This table collects the density, band gap and mean nearest-neighbour distance of 11 crystals that contain oxygen. The values come from r2SCAN calculations carried out in VASP.

| crystal | structure | density (g/cm³) | band gap (eV) | mean nearest-neighbour distance (Å) |
|---|---|---|---|---|
| AlGa3O6 | R-3 | 5.86 | 4.2 | 1.903 |
| Zr4HfO10 | R-3m | 7.13 | 3.9 | 2.193 |
| Ca3ZnO4 | P-43m | 3.22 | 2.9 | 2.112 |
| Hf2N2O | P-1 | 10.70 | 2.4 | 2.053 |
| YTi2AgO6 | Pmn2_1 | 5.74 | 1.7 | 1.993 |
| Sr2InSbO6 | P4/mmm | 6.14 | 0.6 | 2.147 |
| WMoO6 | Fm-3m | 5.68 | 0.5 | 1.897 |
| ZnSnO2 | I-42d | 5.86 | 0.3 | 2.079 |
| KGaSO | Pmm2 | 3.18 | 0.2 | 2.179 |
| SrTiO2 | R3m | 4.22 | 0.0 | 2.045 |
| TiTaO4 | Pmmm | 7.19 | 0.0 | 1.992 |

Sorting by mean nearest-neighbour distance gives no consistent order in band gap. It should be kept in mind that such calculations do not establish whether these crystals can all be made. Some exist only on paper.